## Computed mean nearest-neighbour distance and minimum direct gap for a set of crystals that contain indium

We compute the mean nearest-neighbour distance and minimum direct gap of 9 crystals that contain indium with SCAN, using VASP, and collect the results in the table below. The mean atomic mass does not come from the calculations but follows directly from the formula.

```
crystal	mean nearest-neighbour distance (Å)	mean atomic mass (u)	minimum direct gap (eV)
AlIn2SbP2 (Imm2)	2.53	73.39	0.580
AlInS3 (Cm)	2.37	47.60	2.142
AlInSbAs (P3m1)	2.56	84.62	0.205
ScAl2InN4 (P4/mmm)	2.15	33.72	1.457
InAlN2 (P-6m2)	2.05	42.45	1.746
InAgO2 (R-3m)	2.10	63.67	1.475
AlIn2P3 (I-4m2)	2.46	58.26	1.752
Sc2AlInO6 (P-6m2)	2.00	32.77	3.245
In2S3 (Imm2)	2.44	65.16	1.282
```

- The minimum direct gap ranges from 0.205 eV for AlInSbAs to 3.245 eV for Sc2AlInO6.
- The mean atomic mass and the minimum direct gap run in opposite directions: where the mean atomic mass is higher, the minimum direct gap is usually smaller.
- Compared with ScAl2InN4, AlIn2P3 has a higher mean atomic mass (58.26 u against 33.72 u), yet a larger minimum direct gap (1.752 eV against 1.457 eV), contrary to the trend.